## Calculated effective hole mass and band gap of crystals that contain bismuth

Below are the effective hole mass and band gap of 11 crystals that contain bismuth. All values come from rev-vdW-DF2 calculations run in VASP.

```json
[
  {"crystal": "Ge3Bi2O9 (P6_3/m)", "hole mass (mₑ)": 1.540, "band gap (eV)": 2.920},
  {"crystal": "Bi2SeO5 (Aem2)", "hole mass (mₑ)": 1.646, "band gap (eV)": 2.778},
  {"crystal": "NaBiHN (R3m)", "hole mass (mₑ)": 0.518, "band gap (eV)": 1.440},
  {"crystal": "Ca2Bi2Se5 (P-3m1)", "hole mass (mₑ)": 0.348, "band gap (eV)": 0.761},
  {"crystal": "ScGeBi3Te7 (P3m1)", "hole mass (mₑ)": 0.175, "band gap (eV)": 0.680},
  {"crystal": "BiSbTe2S (Cm)", "hole mass (mₑ)": 0.279, "band gap (eV)": 0.530},
  {"crystal": "Pb4Bi4Te5Se5 (Pm)", "hole mass (mₑ)": 0.179, "band gap (eV)": 0.507},
  {"crystal": "CuBiNF (P3m1)", "hole mass (mₑ)": 2.261, "band gap (eV)": 0.492},
  {"crystal": "Sn3Bi6Te11Se (Cm)", "hole mass (mₑ)": 0.097, "band gap (eV)": 0.378},
  {"crystal": "BiSbTe2Se (R3m)", "hole mass (mₑ)": 0.135, "band gap (eV)": 0.315},
  {"crystal": "Ge2Bi2Se5 (P-3m1)", "hole mass (mₑ)": 0.149, "band gap (eV)": 0.303}
]
```

There is a tendency for a larger band gap to come with a larger effective hole mass, with some exceptions. For Ca2Bi2Se5 against CuBiNF it works the other way: the larger band gap belongs to Ca2Bi2Se5 (0.761 eV against 0.492 eV), but the effective hole mass of Ca2Bi2Se5 is smaller (0.348 mₑ against 2.261 mₑ). Looking at the effective hole mass, CuBiNF comes out on top with 2.261 mₑ, and Sn3Bi6Te11Se comes last with 0.097 mₑ.